### Table of net spin moment per atom, Fermi velocity and density of states near the Fermi level for crystals of space group I4/mmm that contain nickel

Calculations with PBEsol in VASP 6.6.1 provided the net spin moment per atom, Fermi velocity and density of states near the Fermi level of the 9 crystals of space group I4/mmm that contain nickel listed here.

| crystal | net moment per atom (μB) | mean Fermi velocity (×10⁵ m/s) | DOS within 0.2 eV of the Fermi level (states/eV per atom) |
|---|---|---|---|
| InCo2Ni | 0.753 | 2.198 | 1.324 |
| Ni3Cu | 0.371 | 2.106 | 1.251 |
| AlCo2Ni | 0.686 | 2.285 | 1.161 |
| Co2Ni | 1.270 | 3.042 | 1.114 |
| Co2NiPt | 1.130 | 3.019 | 1.110 |
| TiAl2Ni | 0.000 | 2.025 | 1.060 |
| FeCo2Ni | 1.589 | 3.105 | 0.978 |
| CrNi3 | 0.292 | 2.457 | 0.953 |
| FeNi2Pd | 1.092 | 2.711 | 0.910 |

As a tendency, the net spin moment per atom is larger for the crystals with a higher Fermi velocity. The tendency fails for CrNi3 and InCo2Ni. Although CrNi3 has the higher Fermi velocity, 2.457 ×10⁵ m/s against 2.198 ×10⁵ m/s, its net spin moment per atom of 0.292 μB is smaller than the 0.753 μB of InCo2Ni. In this set, TiAl2Ni has the smallest net spin moment per atom, 0.000 μB, and FeCo2Ni the largest, 1.589 μB.